Computed minimum direct gap and surface energy for a set of films that contain magnesium

For 17 films that contain magnesium, the table gives the minimum direct gap and surface energy as calculated with PBE. The calculations were run in CP2K.

| crystal | crystal structure | film | minimum direct gap (eV) | surface energy (J/m²) |
|---|---|---|---|---|
| MgSiO3(100) | C2/m | 18.8 Å | 4.514 | 0.17 |
| Mg3SeO2(11-20) | P-3m1 | 6.6 Å | 0.640 | 0.53 |
| Mg2ZnO3(100) | C2/m | 6.4 Å | 2.311 | 0.77 |
| MgCd2O3(11-20) | P3m1 | 5.2 Å | 1.264 | 0.81 |
| Mg3ZnO4(110) | P4/mmm | 4.3 Å | 2.645 | 0.82 |
| MgZn2CdO4(11-20) | P3m1 | 8.4 Å | 1.122 | 0.83 |
| Sr2MgB2O6(100) | C2/m | 8.0 Å | 3.322 | 0.85 |
| MgF2(001) | rutile | 6.2 Å | 6.239 | 0.88 |
| Mg2Zn3O5(100) | C2/m | 13.6 Å | 1.763 | 0.97 |
| MgTa2O6(100) | P4_2/mnm | 7.2 Å | 3.221 | 1.05 |
| MgScGaO4(11-20) | R3m | 6.7 Å | 3.090 | 1.11 |
| MgGeO3(001) | C2/m | 22.9 Å | 1.291 | 1.38 |
| Mg3Zn2O5(001) | Immm | 15.1 Å | 1.299 | 1.46 |
| MgHf2O5(001) | Cmcm | 10.5 Å | 3.927 | 1.63 |
| MgHfN2(110) | I-42d | 6.9 Å | 1.153 | 1.85 |
| MgZnO2(11-20) | R-3m | 4.6 Å | 0.215 | 1.89 |
| MgSiN2(010) | Pna2_1 | 13.0 Å | 3.204 | 2.00 |

Looking at the surface energy column, MgSiN2(010) comes out on top with 2.00 J/m² and MgSiO3(100) at the bottom with 0.17 J/m². Knowing the surface energy of a crystal in this set says little about its minimum direct gap. The 14 crystals that contain oxygen have a mean surface energy of 1.02 J/m², against 1.58 J/m² for the rest.